18 crystals that contain niobium were calculated with r2SCAN in VASP. The table gives their mean nearest-neighbour distance, density and formation energy.

| crystal | structure | mean nearest-neighbour distance (Å) | density (g/cm³) | formation energy (eV/atom) |
|---|---|---|---|---|
| TaNb3W4 | Cmmm | 2.75 | 14.723 | -0.035 |
| TaNbCo2Ru2 | Imm2 | 2.56 | 11.820 | -0.055 |
| TaNb3Bi2As2 | Cm | 2.68 | 10.579 | -0.209 |
| TaNbV2Ni12 | Fmm2 | 2.46 | 9.760 | -0.252 |
| Nb3C2 | P4/mbm | 2.32 | 8.295 | -0.294 |
| ZrTiNb4Si12 | P2 | 2.57 | 5.295 | -0.527 |
| TaNbP2 | Pmmn | 2.51 | 8.621 | -0.627 |
| Nb8C5 | R-3m | 2.19 | 7.691 | -0.645 |
| Ti2Ta2NbVC6 | Amm2 | 2.14 | 8.833 | -0.813 |
| Nb3AlN4 | Pm-3m | 2.20 | 7.055 | -0.875 |
| Nb3AsP2 | Cc | 2.54 | 6.983 | -0.994 |
| NbPbS2 | P6_3/mmc | 2.59 | 6.864 | -1.059 |
| TiNbCN | Cm | 2.15 | 6.632 | -1.267 |
| Hf2NbN3 | Cmcm | 2.21 | 12.084 | -1.732 |
| NbSn2BiO6 | Amm2 | 2.03 | 6.362 | -1.788 |
| Li2NbBiO6 | P4/m | 2.07 | 5.680 | -1.931 |
| TiNbO4 | Pmma | 1.89 | 3.122 | -2.954 |
| Ba2HfNbO6 | P4/mmm | 2.23 | 7.554 | -3.442 |

Crystals with a higher formation energy mostly have a larger mean nearest-neighbour distance as well. Compare Nb3C2 with NbPbS2: formation energy -0.294 eV/atom and -1.059 eV/atom, mean nearest-neighbour distance 2.32 Å and 2.59 Å. Here the higher formation energy comes with the smaller mean nearest-neighbour distance. The same holds for Ti2Ta2NbVC6 and Ba2HfNbO6. With -0.813 eV/atom, Ti2Ta2NbVC6 has a higher formation energy than Ba2HfNbO6 at -3.442 eV/atom, but its mean nearest-neighbour distance of 2.14 Å is smaller than the value of 2.23 Å found for Ba2HfNbO6.